The table lists the density of states near the Fermi level, work function and maximum atomic spin moment of 8 films with (10-10) faces. All values were calculated with LDA in SIESTA 5.4.2. The crystal structures were relaxed beforehand with PBEsol.

| crystal | crystal structure | film | DOS within 0.2 eV of the Fermi level (states/eV per atom) | work function (eV) | max. spin moment of an atom (μB) |
|---|---|---|---|---|---|
| Mn3BiSb2(10-10) | – | 10 Å, Bi at the surface | 0.786 | 4.419 | 3.330 |
| FeNi(10-10) | R-3m | 3.6 Å | 1.216 | 4.669 | 2.953 |
| NiPd(10-10) | R-3m | 4.6 Å | 1.783 | 5.117 | 0.927 |
| CrTe(10-10) | NiAs type | 3.5 Å | 0.355 | 4.697 | 4.073 |
| MnPdTe2(10-10) | P-3m1 | 3.6 Å | 0.656 | 4.877 | 3.943 |
| Cr3NiSb4(10-10) | P-3m1 | 10.3 Å | 0.646 | 4.810 | 3.103 |
| NbFe2(10-10) | P6_3/mmc | 4.1 Å | 1.524 | 4.101 | 2.226 |
| Fe3Se2S(10-10) | – | 10 Å, S at the surface | 1.266 | 5.234 | 2.390 |

CrTe(10-10) has the largest maximum atomic spin moment in the table, 4.073 μB. The smallest maximum atomic spin moment belongs to NiPd(10-10), with 0.927 μB. Crystals with a larger maximum atomic spin moment mostly have a lower density of states near the Fermi level. Not every pair follows the trend. Take Mn3BiSb2(10-10) and Cr3NiSb4(10-10), with a maximum atomic spin moment of 3.330 μB and 3.103 μB. The density of states near the Fermi level values are 0.786 states/eV per atom and 0.646 states/eV per atom. So the density of states near the Fermi level of Mn3BiSb2(10-10) is higher, against the trend. 3 crystals in the table contain nickel. Their mean maximum atomic spin moment is 2.328 μB. The other crystals have a mean maximum atomic spin moment of 3.192 μB.